Crystals that contain zirconium and their elastic constant C11, Young's modulus and Poisson's ratio

The table below lists elastic constant C11, Young's modulus and Poisson's ratio for 12 crystals that contain zirconium. All values are calculated, using PET-OMAD-S in UPET.

| crystal | structure | C11 (GPa) | Young's modulus (GPa) | Poisson's ratio |
|---|---|---|---|---|
| Y3ZrB8 | P6/mmm | 381.33 | 363.16 | 0.139 |
| ZrS | WC type | 228.11 | 232.29 | 0.225 |
| ZrHf2CN2 | P3m1 | 437.85 | 381.29 | 0.234 |
| ZrB | rock salt | 336.45 | 203.18 | 0.251 |
| ZrTi6N7 | R-3m | 467.21 | 397.13 | 0.253 |
| Zr2NbCN2 | P3m1 | 424.34 | 365.60 | 0.254 |
| Zr2Hf3N5 | R-3m | 438.86 | 371.35 | 0.258 |
| Zr3Hf2VN6 | P3m1 | 445.22 | 340.98 | 0.271 |
| ZrTiNbN3 | P3m1 | 422.95 | 337.16 | 0.288 |
| Zr3MoN4 | P-6m2 | 426.62 | 322.16 | 0.289 |
| ZrHfGe2 | P4/mmm | 186.81 | 141.82 | 0.296 |
| ZrOs2 | P6_3/mmc | 388.04 | 207.55 | 0.368 |

Young's modulus and elastic constant C11 tend to go together. Where the Young's modulus is higher, the elastic constant C11 is usually higher too. Zr3MoN4 and Y3ZrB8 are a counterexample. With 363.16 GPa against 322.16 GPa, Y3ZrB8 has the higher Young's modulus. But its elastic constant C11 is lower: 381.33 GPa, against 426.62 GPa for Zr3MoN4. I split the table. The 7 crystals that contain nitrogen average 437.58 GPa in elastic constant C11. The remaining ones average 304.15 GPa. Of all these crystals, ZrTi6N7 has the highest elastic constant C11 and ZrHfGe2 the lowest. The values are 467.21 GPa and 186.81 GPa. One caveat: some of these crystals exist only on paper. Whether all of them can be made is not shown by these calculations.